The shear modulus, longitudinal speed of sound, density and transverse speed of sound reported here for 15 crystals of space group P-6m2 are calculated values. I obtained them with PET-OMat-S, as implemented in UPET 0.3.1, and list them in the table.

```json
[
  {"crystal": "TaNi6W", "shear modulus (GPa)": 94, "longitudinal speed of sound (km/s)": 5.4, "density (g/cm³)": 12.330, "transverse speed of sound (km/s)": 2.756},
  {"crystal": "TaMn6Al3As3", "shear modulus (GPa)": 92, "longitudinal speed of sound (km/s)": 5.8, "density (g/cm³)": 7.444, "transverse speed of sound (km/s)": 3.524},
  {"crystal": "Ni7Si4", "shear modulus (GPa)": 59, "longitudinal speed of sound (km/s)": 6.3, "density (g/cm³)": 6.876, "transverse speed of sound (km/s)": 2.939},
  {"crystal": "Cr5W2N7", "shear modulus (GPa)": 161, "longitudinal speed of sound (km/s)": 7.1, "density (g/cm³)": 9.707, "transverse speed of sound (km/s)": 4.067},
  {"crystal": "MgVAsP", "shear modulus (GPa)": 39, "longitudinal speed of sound (km/s)": 5.6, "density (g/cm³)": 4.421, "transverse speed of sound (km/s)": 2.958},
  {"crystal": "Ni3Ge2", "shear modulus (GPa)": 50, "longitudinal speed of sound (km/s)": 5.3, "density (g/cm³)": 8.107, "transverse speed of sound (km/s)": 2.478},
  {"crystal": "CoNi2Pd", "shear modulus (GPa)": 72, "longitudinal speed of sound (km/s)": 5.4, "density (g/cm³)": 9.688, "transverse speed of sound (km/s)": 2.730},
  {"crystal": "ZrCo6Si2Ge4", "shear modulus (GPa)": 101, "longitudinal speed of sound (km/s)": 6.3, "density (g/cm³)": 7.867, "transverse speed of sound (km/s)": 3.586},
  {"crystal": "MgTiIn2N4", "shear modulus (GPa)": 46, "longitudinal speed of sound (km/s)": 6.0, "density (g/cm³)": 5.449, "transverse speed of sound (km/s)": 2.917},
  {"crystal": "TaNb4C5", "shear modulus (GPa)": 86, "longitudinal speed of sound (km/s)": 6.7, "density (g/cm³)": 8.677, "transverse speed of sound (km/s)": 3.146},
  {"crystal": "ScZnSi", "shear modulus (GPa)": 45, "longitudinal speed of sound (km/s)": 5.5, "density (g/cm³)": 4.520, "transverse speed of sound (km/s)": 3.149},
  {"crystal": "Nb2CrN3", "shear modulus (GPa)": 157, "longitudinal speed of sound (km/s)": 8.0, "density (g/cm³)": 7.547, "transverse speed of sound (km/s)": 4.566},
  {"crystal": "Co3Ag", "shear modulus (GPa)": 56, "longitudinal speed of sound (km/s)": 4.9, "density (g/cm³)": 9.306, "transverse speed of sound (km/s)": 2.445},
  {"crystal": "TaNi6Si4", "shear modulus (GPa)": 74, "longitudinal speed of sound (km/s)": 6.0, "density (g/cm³)": 8.127, "transverse speed of sound (km/s)": 3.021},
  {"crystal": "Fe2CoPd", "shear modulus (GPa)": 33, "longitudinal speed of sound (km/s)": 4.4, "density (g/cm³)": 9.124, "transverse speed of sound (km/s)": 1.912}
]
```

In this set, the longitudinal speed of sound is highest for Nb2CrN3 and lowest for Fe2CoPd, at 8.0 km/s and 4.4 km/s respectively. I observe a general tendency for the transverse speed of sound to be higher in crystals whose longitudinal speed of sound is higher, with some exceptions. This does not hold for Ni7Si4 and ScZnSi. Although Ni7Si4 has the higher longitudinal speed of sound (6.3 km/s against 5.5 km/s), its transverse speed of sound (2.939 km/s) is lower than that of ScZnSi (3.149 km/s). Splitting the table, the 3 crystals that contain nitrogen average 7.0 km/s in longitudinal speed of sound, while the others average 5.6 km/s.